### Computed density, maximum atomic spin moment and volume per atom of crystals that contain cerium

Here we turn to 7 crystals that contain cerium. Their density, maximum atomic spin moment and volume per atom, as listed in the table, come from calculations with PBE performed in VASP. As for the mean atomic mass, it follows from the formula alone and is not a product of the calculations.

```
crystal	density (g/cm³)	max. spin moment of an atom (μB)	volume per atom (Å³)	mean atomic mass (u)
CeIn2As2 (P-3m1)	6.419	1.02	26.88	103.9
CeO (R3m)	6.226	1.07	20.82	78.1
CeZnCuP2 (P3m1)	5.885	0.82	18.68	66.2
CeRh2As2 (P4/nmm)	8.993	0.37	18.31	99.2
Ce2Zn17 (R-3m)	7.360	0.71	16.53	73.2
CeFeNiSi (Cmcm)	7.192	0.39	16.32	70.7
CeNO4 (I4_1/amd)	4.938	0.92	12.23	36.4
```

A larger volume per atom generally goes along with a higher mean atomic mass in this table. A comparison of CeZnCuP2 with Ce2Zn17 runs the other way. With 18.68 Å³ against 16.53 Å³, the volume per atom of CeZnCuP2 is larger, while its mean atomic mass, 66.2 u against 73.2 u, is lower. At the upper end of the volume per atom values stands CeIn2As2 with 26.88 Å³. The lower end is held by CeNO4, with 12.23 Å³.

Calculated with PBE, volumes are usually slightly above the measured values and densities slightly below them.